# Work function and density of states near the Fermi level for films with (10-10) faces

The table lists the work function and density of states near the Fermi level of 17 films with (10-10) faces. All values were calculated with r2SCAN in VASP. Relaxation of the structures preceded these runs and used PBE.

```json
[
  {"crystal": "HfTa2O6(10-10)", "crystal structure": "P-3m1", "film": "12.6 Å", "work function (eV)": 3.0, "DOS within 0.2 eV of the Fermi level (states/eV per atom)": 0.355},
  {"crystal": "HfN(10-10)", "crystal structure": "NiAs type", "film": "10.9 Å", "work function (eV)": 4.0, "DOS within 0.2 eV of the Fermi level (states/eV per atom)": 0.365},
  {"crystal": "NaHg2(10-10)", "crystal structure": "P6/mmm", "film": "13.5 Å", "work function (eV)": 3.8, "DOS within 0.2 eV of the Fermi level (states/eV per atom)": 0.374},
  {"crystal": "InCd3(10-10)", "crystal structure": "R-3m", "film": "4.8 Å", "work function (eV)": 3.9, "DOS within 0.2 eV of the Fermi level (states/eV per atom)": 0.376},
  {"crystal": "Ti3CN2(10-10)", "crystal structure": "P-3m1", "film": "5.2 Å", "work function (eV)": 3.9, "DOS within 0.2 eV of the Fermi level (states/eV per atom)": 0.442},
  {"crystal": "NbReSi(10-10)", "crystal structure": "P-62m", "film": "11.9 Å", "work function (eV)": 4.5, "DOS within 0.2 eV of the Fermi level (states/eV per atom)": 0.449},
  {"crystal": "Pt2Ge(10-10)", "crystal structure": "P-62m", "film": "5.9 Å", "work function (eV)": 5.1, "DOS within 0.2 eV of the Fermi level (states/eV per atom)": 0.452},
  {"crystal": "W2MoN3(10-10)", "crystal structure": "P-62m", "film": "17.2 Å", "work function (eV)": 4.6, "DOS within 0.2 eV of the Fermi level (states/eV per atom)": 0.521},
  {"crystal": "HfTiC2(10-10)", "crystal structure": "R-3m", "film": "5.5 Å", "work function (eV)": 4.0, "DOS within 0.2 eV of the Fermi level (states/eV per atom)": 0.614},
  {"crystal": "ZrAlNi(10-10)", "crystal structure": "P-62m", "film": "11.9 Å", "work function (eV)": 3.7, "DOS within 0.2 eV of the Fermi level (states/eV per atom)": 0.632},
  {"crystal": "AlNi(10-10)", "crystal structure": "R-3m", "film": "5.5 Å", "work function (eV)": 4.4, "DOS within 0.2 eV of the Fermi level (states/eV per atom)": 0.693},
  {"crystal": "CoAg(10-10)", "crystal structure": "R-3m", "film": "5.5 Å", "work function (eV)": 4.3, "DOS within 0.2 eV of the Fermi level (states/eV per atom)": 0.722},
  {"crystal": "K(10-10)", "crystal structure": "P6_3/mmc", "film": "16.3 Å", "work function (eV)": 2.4, "DOS within 0.2 eV of the Fermi level (states/eV per atom)": 0.761},
  {"crystal": "V2AlC(10-10)", "crystal structure": "P6_3/mmc", "film": "7.6 Å", "work function (eV)": 4.1, "DOS within 0.2 eV of the Fermi level (states/eV per atom)": 0.840},
  {"crystal": "Hf(10-10)", "crystal structure": "hcp", "film": "13.9 Å", "work function (eV)": 3.9, "DOS within 0.2 eV of the Fermi level (states/eV per atom)": 1.137},
  {"crystal": "LaY(10-10)", "crystal structure": "NiAs type", "film": "12.7 Å", "work function (eV)": 3.2, "DOS within 0.2 eV of the Fermi level (states/eV per atom)": 1.660},
  {"crystal": "NiRu(10-10)", "crystal structure": "R-3m", "film": "6.0 Å", "work function (eV)": 4.8, "DOS within 0.2 eV of the Fermi level (states/eV per atom)": 1.714}
]
```

Top of the range in work function: Pt2Ge(10-10), 5.1 eV. Bottom: K(10-10), 2.4 eV. No clear trend links the density of states near the Fermi level to the work function here.